Calculated volume per atom and density of crystals of space group Pm that contain nitrogen

The table lists the volume per atom and density of 14 crystals of space group Pm that contain nitrogen, calculated with PBEsol in GPAW 26.7.0. The column of mean atomic mass is fixed by the composition and does not depend on the calculations.

```
crystal     mean atomic mass (u)  volume per atom (Å³)  density (g/cm³)
ZrHf2CN2                   81.37                  11.8             11.4
Hf3Ge3N8                   61.82                  14.5              7.1
HfGe2N4                    54.25                  13.8              6.5
AlGaIn2N4                  47.80                  13.1              6.0
SiGe3Sn2N8                 42.53                  13.3              5.3
Ga3AlN4                    36.52                  11.5              5.3
Si2GeSn3N8                 42.64                  13.7              5.2
HfSi3Ge2N8                 37.15                  12.1              5.1
Si3Sn3N8                   39.46                  13.2              5.0
Si2Ge3SnN8                 36.06                  12.5              4.8
HfSi4GeN8                  33.97                  11.8              4.8
ZrSi3Ge2N8                 30.91                  12.2              4.2
Si3GeC2N8                  20.93                   9.3              3.7
Al2B2PN3                   18.57                   9.6              3.2
```

The density ranges from 3.2 g/cm³ for Al2B2PN3 to 11.4 g/cm³ for ZrHf2CN2. Crystals with a higher density tend to have a higher mean atomic mass as well. Compared with Si3Sn3N8, Ga3AlN4 has a higher density (5.3 g/cm³ against 5.0 g/cm³) but a lower mean atomic mass (36.52 u against 39.46 u), contrary to the trend. Si3Sn3N8 is less dense than Ga3AlN4 despite its heavier atoms, because those atoms take up more room, with a volume per atom of 13.2 Å³ against 11.5 Å³. Since density is mean atomic mass divided by volume per atom, this accounts for the difference. Splitting the table into the 5 crystals that contain hafnium and the rest gives a mean density of 7.0 g/cm³ for the first group and 4.7 g/cm³ for the second.